The mean nearest-neighbour distance, bulk modulus and Young's modulus of crystals of four elements

For this comparison I took 16 crystals of four elements and calculated their mean nearest-neighbour distance, bulk modulus and Young's modulus with MACE-MPA-0, using MACE 0.3.16. The mean atomic mass is not a result of the calculations. I read it off the formula.

| crystal | structure | mean nearest-neighbour distance (Å) | bulk modulus (GPa) | mean atomic mass (u) | Young's modulus (GPa) |
|---|---|---|---|---|---|
| HfTi3Nb2N6 | P3m1 | 2.1687 | 276.76 | 49.3 | 338.71 |
| FeCoNi2B4 | Cm | 1.9500 | 241.11 | 34.4 | 307.49 |
| MnCo2Ni4Pt | I4/mmm | 2.5633 | 200.41 | 75.3 | 263.78 |
| Zn2SiSnO6 | R3 | 1.8843 | 202.80 | 37.4 | 251.28 |
| HfTi3Si6Ge2 | P2 | 2.6006 | 149.17 | 53.0 | 232.93 |
| K2La2Si3O10 | I4/mmm | 1.9587 | 119.40 | 35.3 | 182.82 |
| TiIr2RuO8 | Pmmm | 1.9855 | 222.90 | 55.1 | 177.94 |
| NiPd3Si2Ge2 | Pm | 2.4215 | 128.92 | 72.4 | 139.62 |
| ZnCuSn2O6 | R3 | 2.0684 | 170.09 | 46.2 | 131.87 |
| Sc2AlInS6 | R3 | 2.4726 | 80.09 | 42.4 | 85.62 |
| CoNi2Ru2Si10 | R3m | 2.3536 | 161.05 | 44.0 | 71.64 |
| ScAl2InSe6 | R3 | 2.5952 | 60.56 | 68.8 | 63.61 |
| ZnCdSeO | I2_12_12_1 | 2.2010 | 71.87 | 68.2 | 57.02 |
| KNa2AuO | P4/mmm | 2.5983 | 31.84 | 59.6 | 45.72 |
| CuAuSi4Sn4 | C2 | 2.5717 | 60.67 | 84.8 | 35.68 |
| CsNaCd8As6 | Pmmm | 2.8953 | 24.34 | 94.0 | 16.22 |

Crystals with a higher mean atomic mass mostly turn out to have a larger mean nearest-neighbour distance as well. TiIr2RuO8 and Sc2AlInS6 break the pattern. With 55.1 u, TiIr2RuO8 has the higher mean atomic mass (against 42.4 u for Sc2AlInS6), while its mean nearest-neighbour distance of 1.9855 Å is smaller than the 2.4726 Å of Sc2AlInS6. A second exception involves NiPd3Si2Ge2 and HfTi3Si6Ge2: NiPd3Si2Ge2 has the higher mean atomic mass (72.4 u against 53.0 u), yet its mean nearest-neighbour distance of 2.4215 Å is smaller than the 2.6006 Å of HfTi3Si6Ge2. If I sort the table by mean nearest-neighbour distance, CsNaCd8As6 comes out on top at 2.8953 Å and Zn2SiSnO6 at the bottom at 1.8843 Å.